**Crystals of space group P31m and their bulk modulus and lattice parameter a**

The table below lists the bulk modulus and lattice parameter a of 9 crystals of space group P31m, as calculated with GFN1-xTB in tblite 0.8.0.

```
crystal        bulk modulus (GPa)  a (Å)
AlGa5As6                       51  7.001
Cu6BrCl5                       58  6.782
AlGa2In3As3P3                  64  7.012
SiGe6Sn5                       68  7.338
Al3GaIn2P6                     70  6.949
Al3Ga2BAs6                     73  6.708
ScIn5N6                        80  5.995
B6As5N                        181  5.533
B6AsN5                        312  4.688
```

The bulk modulus is highest for B6AsN5, with 312 GPa, and lowest for AlGa5As6, with 51 GPa. As a rule, those crystals whose bulk modulus is higher have a lattice parameter a that is smaller. Not every pair follows the trend. SiGe6Sn5, whose bulk modulus is higher than that of AlGa5As6 (68 GPa versus 51 GPa), has a lattice parameter a of 7.338 Å, which is larger than the 7.001 Å found for AlGa5As6.